## Calculated density and volume per atom of crystals of space group C2/m that contain silicon

I calculated density and volume per atom for 7 crystals of space group C2/m that contain silicon with PET-OMAD-S, using UPET 0.3.1. The results are collected in the table below. The column with the mean atomic mass comes from the formulas, not from the calculations.

```
crystal      density (g/cm³)  mean atomic mass (u)  volume per atom (Å³)
W3Si4Ge2              10.750                 89.90                  13.9
La4LuSc3Si4            5.490                 81.48                  24.6
W2MoSi6                8.742                 70.24                  13.3
NbWSi4                 7.752                 64.85                  13.9
Co3NiSi8               5.070                 38.35                  12.6
SiGe3O8                5.745                 31.16                   9.0
Ti3SiO8                4.291                 24.97                   9.7
```

Sorting by density shows a tendency: the crystals with a higher density mostly have a higher mean atomic mass. NbWSi4 and La4LuSc3Si4 are an exception. NbWSi4 has the higher density (7.752 g/cm³ against 5.490 g/cm³). Yet its mean atomic mass is lower, at 64.85 u against 81.48 u. I find La4LuSc3Si4 less dense than NbWSi4 despite its heavier atoms. The volume per atom explains it: 24.6 Å³ against 13.9 Å³. Density is mean atomic mass over volume per atom, so the larger volume of La4LuSc3Si4 more than offsets its heavier atoms. The largest value of density in this set, 10.750 g/cm³, is that of W3Si4Ge2. The smallest, 4.291 g/cm³, is that of Ti3SiO8.